### Computed electron affinity, band gap and ionisation energy in films with (11-20) faces

The table below lists the electron affinity, band gap and ionisation energy of 15 films with (11-20) faces, which I calculated with rSCAN in VASP 6.6.1. The crystal structures had been relaxed beforehand with a different method, PBE.

| crystal | crystal structure | film | electron affinity (eV) | band gap (eV) | ionisation energy (eV) |
|---|---|---|---|---|---|
| Mg5Se2S3(11-20) | R3m | 8.2 Å | 3.1 | 3.53 | 6.65 |
| ZnBeO2(11-20) | P3m1 | 4.5 Å | 3.4 | 3.10 | 6.52 |
| BeSe(11-20) | wurtzite | 11.0 Å | 2.8 | 3.58 | 6.39 |
| AlP(11-20) | wurtzite | 11.7 Å | 3.9 | 2.19 | 6.09 |
| AlGaPN(11-20) | P3m1 | 5.3 Å | 4.4 | 1.28 | 5.72 |
| Al5As3P2(11-20) | R3m | 6.0 Å | 5.1 | 0.56 | 5.70 |
| GaAlN2(11-20) | R3m | 4.7 Å | 4.0 | 1.64 | 5.63 |
| ZnGeN2(11-20) | R3m | 9.7 Å | 5.2 | 0.41 | 5.61 |
| Al3Ga2As5(11-20) | R3m | 8.1 Å | 4.1 | 1.39 | 5.52 |
| HgCdTe2(11-20) | R3m | 9.4 Å | 4.2 | 1.17 | 5.42 |
| Mg2GeSe3(11-20) | P-3m1 | 7.9 Å | 3.6 | 1.49 | 5.12 |
| SiPbC2(11-20) | P3m1 | 3.4 Å | 4.3 | 0.75 | 5.02 |
| Ge2SnTe2Se(11-20) | P3m1 | 4.2 Å | 4.0 | 0.97 | 4.99 |
| LiO(11-20) | P6_3/mmc | 7.9 Å | 2.5 | 2.36 | 4.90 |
| SrMg2N2(11-20) | P-3m1 | 3.6 Å | 2.6 | 0.71 | 3.27 |

Where the band gap is larger, the electron affinity is mostly smaller. Not every pair fits. For GaAlN2(11-20) and SrMg2N2(11-20) the band gap is 1.64 eV and 0.71 eV, the electron affinity 4.0 eV and 2.6 eV, so GaAlN2(11-20) has the larger electron affinity in spite of its larger band gap. Of the crystals in the table, ZnGeN2(11-20) has the largest electron affinity (5.2 eV) and LiO(11-20) the smallest (2.5 eV).